This table holds defect formation energy and outward shift of the neighbours for 6 mercury vacancies in crystals that contain tellurium. The calculations used PET-OMat-S+D3(BJ) as implemented in UPET 0.3.1.

| crystal | crystal structure | defect | defect formation energy (eV) | mean outward shift of neighbours (Å) |
|---|---|---|---|---|
| Zn3Hg3TeSe5 | P3m1 | Hg vacancy (next to 1 Se and 3 Te), cell of 35 atoms | -0.003 | -0.459 |
| CuAgHgSnTe4 | I-4 | Hg vacancy, cell of 31 atoms | 0.923 | -0.331 |
| CdHg3Te4 | P-43m | Hg vacancy, cell of 31 atoms | 1.221 | -0.397 |
| Cd3HgTe4 | Pm | Hg vacancy, cell of 31 atoms | 1.496 | -0.384 |
| MgZnHg3Te5 | Imm2 | Hg vacancy (site 1 of 3), cell of 29 atoms | 1.557 | -0.359 |
| CdHgTeS | P3m1 | Hg vacancy, cell of 35 atoms | 1.607 | -0.151 |

The outward shift of the neighbours is largest for the Hg vacancy in CdHgTeS, with -0.151 Å, and smallest for the Hg vacancy in Zn3Hg3TeSe5, with -0.459 Å. The defect formation energy and the outward shift of the neighbours mostly go together: a higher defect formation energy usually means a larger outward shift of the neighbours. The Hg vacancy in Cd3HgTe4 is an exception. Its defect formation energy is higher than that of the Hg vacancy in CuAgHgSnTe4 (1.496 eV against 0.923 eV), but its outward shift of the neighbours is smaller (-0.384 Å against -0.331 Å). We treat the defects as neutral. Atoms are exchanged with the pure elements.